The table below lists the transverse speed of sound and longitudinal speed of sound of 13 crystals of three elements, all calculated with r2SCAN in VASP.

```
crystal      structure  transverse speed of sound (km/s)  longitudinal speed of sound (km/s)
Cd2TeS           I-42d                             1.711                                3.63
Al6Sb5As         P-62m                             2.036                                4.33
KSnP            P6_3mc                             2.446                                4.13
Na3AgO           Pm-3m                             2.741                                4.65
La2PN           P4/mmm                             3.174                                5.45
Ca3CdF8          Pm-3m                             3.248                                6.19
TlMo3N           Pm-3m                             3.279                                5.97
CaMg2As2         P-3m1                             3.469                                5.68
NbFeP     half-Heusler                             4.052                                7.32
HfCrN2          P4/mmm                             4.102                                6.86
TiPN3             Amm2                             4.477                                9.34
Al4P3N           P-43m                             4.962                                8.68
GeSiC2            P3m1                             6.234                                9.83
```

There is a general tendency for the transverse speed of sound to be higher in crystals whose longitudinal speed of sound is higher. The tendency does not hold for every pair. Ca3CdF8 has the higher longitudinal speed of sound (6.19 km/s against 5.68 km/s for CaMg2As2), yet its transverse speed of sound of 3.248 km/s is lower than that of CaMg2As2, at 3.469 km/s. The longitudinal speed of sound is highest for GeSiC2, at 9.83 km/s, and lowest for Cd2TeS, at 3.63 km/s.